## Data set: maximum zone-centre phonon frequency without LO shift, mean nearest-neighbour distance and Poisson's ratio of crystals of three elements

Each row of the table corresponds to one of 17 crystals of three elements and gives its maximum zone-centre phonon frequency without LO shift, mean nearest-neighbour distance and Poisson's ratio. The values were calculated with MACE-MPA-0 using MACE.

| crystal | max. phonon at Γ, no LO shift (cm⁻¹) | mean nearest-neighbour distance (Å) | Poisson's ratio |
|---|---|---|---|
| TiAlN2 (P4/mmm) | 497 | 2.076 | 0.2483 |
| Ta2Al3Ni (R-3m) | 482 | 2.588 | 0.2496 |
| Ti2AlGa (Cmmm) | 307 | 2.803 | 0.2575 |
| Mn2AlCu (Pmmm) | 288 | 2.613 | 0.2940 |
| GaAlAs2 (P-4m2) | 331 | 2.478 | 0.2996 |
| FeCo2Ni (P4/mmm) | 239 | 2.505 | 0.3035 |
| MnFeNi6 (Pmm2) | 271 | 2.490 | 0.3040 |
| Al2AsP (Pmn2_1) | 405 | 2.401 | 0.3077 |
| Zr2Hf2N3 (R3m) | 532 | 2.270 | 0.3165 |
| TaV2N3 (Cm) | 450 | 2.055 | 0.3248 |
| TiIn3O6 (R3) | 487 | 2.076 | 0.3393 |
| BaTiS3 (R3m) | 344 | 2.506 | 0.3480 |
| Be4CdAu3 (R3) | 392 | 2.464 | 0.3692 |
| TiOsSb (P31m) | 241 | 2.603 | 0.3776 |
| CaLiZn2 (F-43m) | 294 | 2.906 | 0.4096 |
| VWC2 (P-4m2) | 606 | 1.956 | 0.4292 |
| InAg7O4 (C2/m) | 497 | 2.106 | 0.4811 |

In general, the mean nearest-neighbour distance runs against the maximum zone-centre phonon frequency without LO shift: where the maximum zone-centre phonon frequency without LO shift is higher, the mean nearest-neighbour distance is usually smaller. One departure from this trend is Ti2AlGa: its maximum zone-centre phonon frequency without LO shift of 307 cm⁻¹ is higher than that of FeCo2Ni (239 cm⁻¹), yet its mean nearest-neighbour distance, 2.803 Å, is larger than the 2.505 Å of FeCo2Ni.